## Results for crystals that contain tantalum: density, density of states at the Fermi level and mean nearest-neighbour distance

For 11 crystals that contain tantalum, density, density of states at the Fermi level and mean nearest-neighbour distance were calculated with PBE in CP2K 2026.2 and are given in the table. The mean atomic mass was derived from the formula alone. Measured volumes are usually slightly smaller than those from PBE, so the calculated densities are slightly too low.

| crystal | density (g/cm³) | mean atomic mass (u) | DOS at the Fermi level (states/eV per atom) | mean nearest-neighbour distance (Å) |
|---|---|---|---|---|
| HfTa (Cmmm) | 14.890 | 180 | 1.74 | 2.958 |
| Ta3Ir3SiGe2 (P-6) | 15.297 | 144 | 0.85 | 2.520 |
| LiTa2Mo (Heusler) | 11.753 | 116 | 0.83 | 2.773 |
| ZrTaCu2 (Pmma) | 10.091 | 100 | 1.08 | 2.599 |
| TaCo2 (cubic Laves) | 13.092 | 100 | 1.90 | 2.512 |
| Ta3Ni3SiGe2 (P-6) | 11.596 | 99 | 0.94 | 2.458 |
| Ta4C3N (Fmm2) | 14.182 | 97 | 0.62 | 2.243 |
| TaC (rock salt) | 14.452 | 96 | 0.32 | 2.230 |
| TaSiGe2 (P3m1) | 6.257 | 89 | 0.78 | 2.463 |
| TaCr2MoCN3 (P3m1) | 9.574 | 54 | 0.40 | 2.086 |
| TaNbS8 (P422) | 4.631 | 53 | 0.23 | 2.284 |

On the whole, a higher density of states at the Fermi level went with a higher mean atomic mass in this table. TaCo2 and Ta3Ir3SiGe2 did not fit the tendency. TaCo2 had the higher density of states at the Fermi level, 1.90 states/eV per atom against 0.85 states/eV per atom, and still the lower mean atomic mass, 100 u against 144 u. The tendency also failed for Ta3Ni3SiGe2 compared with LiTa2Mo: the density of states at the Fermi level was 0.94 states/eV per atom for Ta3Ni3SiGe2 and 0.83 states/eV per atom for LiTa2Mo, so Ta3Ni3SiGe2 had the higher density of states at the Fermi level, but the mean atomic mass of Ta3Ni3SiGe2 (99 u) was lower than that of LiTa2Mo (116 u). Crystals that contain carbon, 3 in all, averaged 0.45 states/eV per atom in density of states at the Fermi level, against 1.04 states/eV per atom for the remaining ones.